### Effective electron mass, minimum direct gap and effective hole mass for a set of crystals with the half-Heusler structure

Calculations with LDA, performed in Elk 10.4.9, provide the effective electron mass, minimum direct gap and effective hole mass of the 9 crystals with the half-Heusler structure gathered in the following table. The crystal structures entering these calculations had been relaxed with PBEsol in a prior step. Note that the mean atomic mass is determined by the composition, not by the calculations.

```
crystal  mean atomic mass (u)  electron mass (mₑ)  minimum direct gap (eV)  hole mass (mₑ)
TiNiSi                  44.88                0.86                     1.25           1.166
TiNiGe                  59.73                0.90                     1.35           0.879
TiPdGe                  75.64                1.16                     1.50           0.836
HfNiSi                  88.42                0.60                     1.06           0.735
ScPdSb                  91.05                0.84                     1.20           0.308
TiPtGe                 105.19                0.53                     1.78           0.642
VFeBi                  105.26                0.53                     0.98           1.093
ScPtSb                 120.60                1.17                     0.79           0.216
HfPtSi                 133.89                1.06                     2.09           0.439
```

At one end of the range stands HfPtSi, with a minimum direct gap of 2.09 eV, and at the other ScPtSb, with 0.79 eV. The effective electron mass does not follow the minimum direct gap in any recognizable way across these crystals.